## The net spin moments per atom of crystals that contain rhodium

Calculated with PBE in FLEUR MaX-R8.1, the net spin moments per atom of 12 crystals that contain rhodium are set out below. Before these calculations, the crystal structures were relaxed with PBEsol. The column of mean atomic mass follows directly from each formula rather than from the calculations.

| crystal | mean atomic mass (u) | net moment per atom (μB) |
|---|---|---|
| CoAu2Rh (C2/m) | 138.9 | 0.6 |
| ZnNiAuRh (F-43m) | 106.0 | 0.2 |
| DyRh3C (Pm-3m) | 96.6 | 1.0 |
| Co4Rh3Ru5 (C2) | 87.5 | 0.3 |
| InFe3Rh4 (Pmmm) | 86.7 | 1.6 |
| CoRh (Imma) | 80.9 | 1.0 |
| FeRh (CsCl type) | 79.4 | 2.1 |
| Co7Rh3Ru2 (P321) | 77.0 | 0.8 |
| Fe2CoRh (Heusler) | 68.4 | 2.1 |
| Fe2CoRh (P4/mmm) | 68.4 | 2.1 |
| CoNi2Cu2Rh (P3m1) | 67.7 | 0.5 |
| CuRh2O4 (spinel) | 47.6 | 0.0 |

No clear pattern links the mean atomic mass to the net spin moment per atom in these data. For the 4 crystals that contain iron, the net spin moment per atom averages 2.0 μB. The remaining entries average 0.6 μB. CoRh and FeRh have nearly the same mean atomic mass (80.9 u and 79.4 u) but clearly different net spin moments per atom (1.0 μB and 2.1 μB).